Calculated densities of states near the Fermi level for crystals of space group Amm2

The numbers in this table are calculated, not measured: densities of states near the Fermi level for 8 crystals of space group Amm2, from r2SCAN runs in GPAW 26.7.0. The crystal structures were relaxed beforehand with PBEsol. The mean atomic mass is not a calculated result. It follows directly from the formula.

\begin{tabular}{lrr}
\hline
crystal & DOS within 0.2 eV of the Fermi level (states/eV per atom) & mean atomic mass (u) \\
\hline
Zr2In3Au3 & 0.50 & 140 \\
Ta2Si3Ge & 0.26 & 86 \\
Ti2In3Au3 & 0.59 & 129 \\
Hf2In3Au3 & 0.45 & 162 \\
TiAl3CuPt & 0.43 & 65 \\
Si4Ge3C & 0.09 & 43 \\
Au2BrCl & 0.15 & 127 \\
VPbH8 & 0.22 & 27 \\
\hline
\end{tabular}

The density of states near the Fermi level runs from 0.09 states/eV per atom for Si4Ge3C up to 0.59 states/eV per atom for Ti2In3Au3. There is a general tendency for a higher density of states near the Fermi level to come with a higher mean atomic mass.

Not every pair follows it. For Ti2In3Au3 the density of states near the Fermi level is 0.59 states/eV per atom and for Hf2In3Au3 it is 0.45 states/eV per atom, but the mean atomic mass of Ti2In3Au3 (129 u) is lower than that of Hf2In3Au3 (162 u). Same story for TiAl3CuPt versus Au2BrCl. The density of states near the Fermi level of TiAl3CuPt is higher, 0.43 states/eV per atom compared with 0.15 states/eV per atom, but its mean atomic mass is lower, at 65 u against 127 u for Au2BrCl. If we group the 3 crystals that contain indium on their own, their density of states near the Fermi level averages 0.51 states/eV per atom. The others average 0.23 states/eV per atom. Down the group the density of states near the Fermi level goes down step by step, as Ti2In3Au3 0.59 states/eV per atom, Zr2In3Au3 0.50 states/eV per atom, Hf2In3Au3 0.45 states/eV per atom shows.